Crystals that contain cadmium: effective hole mass, effective electron mass and minimum direct gap

Calculated values of the effective hole mass, effective electron mass and minimum direct gap follow for 11 crystals that contain cadmium. The method is TPSS, and the program is VASP. The geometries come from an earlier relaxation with r2SCAN.

| crystal | structure | hole mass (mₑ) | electron mass (mₑ) | minimum direct gap (eV) |
|---|---|---|---|---|
| Cd5Te4Se | Imm2 | 0.183 | 0.071 | 0.74 |
| Cd3TeSeS | Imm2 | 0.207 | 0.082 | 0.70 |
| Cd6Te4SeS | P3 | 0.215 | 0.083 | 0.61 |
| MgZnCd2Te4 | Cm | 0.253 | 0.111 | 1.31 |
| ZnCd5Se3S3 | P3m1 | 0.289 | 0.112 | 0.90 |
| MgZnCd2Se4 | Cm | 0.298 | 0.118 | 1.25 |
| Cd2SnPb2Se5 | R3m | 0.265 | 0.172 | 0.41 |
| MgZnCd2S4 | Cm | 0.450 | 0.185 | 1.84 |
| CdPbSe2 | R-3m | 0.373 | 0.187 | 0.69 |
| Y2CdP2Br2 | R3m | 1.605 | 0.226 | 0.60 |
| CdSi2SnO6 | C2/c | 1.354 | 1.740 | 3.20 |

Crystals with a larger effective hole mass mostly have a larger effective electron mass as well. An exception: ZnCd5Se3S3, with a larger effective hole mass than Cd2SnPb2Se5 (0.289 mₑ against 0.265 mₑ), has an effective electron mass of 0.112 mₑ, which is smaller than the 0.172 mₑ of Cd2SnPb2Se5. Mean effective electron mass: 0.118 mₑ for the 7 crystals that contain selenium, 0.566 mₑ for the rest. Series with one element going down a group: MgZnCd2S4 0.185 mₑ, MgZnCd2Se4 0.118 mₑ, MgZnCd2Te4 0.111 mₑ. The effective electron mass falls throughout. In the table, CdSi2SnO6 has the largest effective electron mass, at 1.740 mₑ, and Cd5Te4Se has the smallest effective electron mass, at 0.071 mₑ.